The table listed the bulk modulus and lattice parameter a of 9 crystals of space group P4/mmm that contain sulfur, calculated with PBEsol in GPAW.

| crystal | bulk modulus (GPa) | a (Å) |
|---|---|---|
| Sr2SeS | 49.40 | 4.31 |
| CdSnS2 | 70.68 | 3.93 |
| GaInS2 | 75.23 | 3.82 |
| Pb2TeS | 50.49 | 4.37 |
| Ge2SeS | 70.02 | 3.85 |
| AlPbS2F | 93.92 | 4.79 |
| CaYAsS | 71.77 | 4.03 |
| CaMgS2 | 68.21 | 3.85 |
| BaTiSO2 | 125.15 | 4.08 |

Between the lattice parameter a and the bulk modulus, the table revealed no consistent tendency. No crystal in the table exceeded AlPbS2F in lattice parameter a, which came to 4.79 Å, and none fell below GaInS2, at 3.82 Å.